We have now calculated the mean nearest-neighbour distance and density for 10 crystals that contain silicon, using HSE06 in the unnamed plane-wave code, and the results are collected in the table. The mean atomic mass needs no calculation, since the formula fixes it.

```
crystal       structure  mean nearest-neighbour distance (Å)  mean atomic mass (u)  density (g/cm³)
Cu2SiSnP4           I-4                                 2.29                    50              4.2
Ni2Ir2SiGe         P4mm                                 2.34                   100             13.3
CdCu2SiTe4        I-42m                                 2.59                    97              5.7
Ta2V2Si4AsP3       I4mm                                 2.49                    62              7.2
W4SiGe7            Imm2                                 2.64                   106             11.9
NiPdSi4          P4/mmm                                 2.37                    46              5.3
Zn3SiGe2P6           C2                                 2.32                    46              3.9
Y2CdSiO6            R-3                                 1.93                    41              5.9
PdPtSi2          Pmn2_1                                 2.42                    89             10.1
Cu2HgSiSe4        I-42m                                 2.38                    84              6.1
```

As a rough rule here, the larger the mean nearest-neighbour distance, the higher the mean atomic mass. Compare Ta2V2Si4AsP3 with Ni2Ir2SiGe. The mean nearest-neighbour distance is larger for Ta2V2Si4AsP3 (2.49 Å against 2.34 Å), but the mean atomic mass of Ta2V2Si4AsP3 is lower (62 u against 100 u).

NiPdSi4 and Cu2HgSiSe4 have almost the same mean nearest-neighbour distance (2.37 Å and 2.38 Å), but their mean atomic mass differs clearly, 46 u against 84 u. The mean nearest-neighbour distance ranges from 1.93 Å for Y2CdSiO6 up to 2.64 Å for W4SiGe7. Whether all of these crystals can be made is not something these calculations tell us, and some are known only on paper.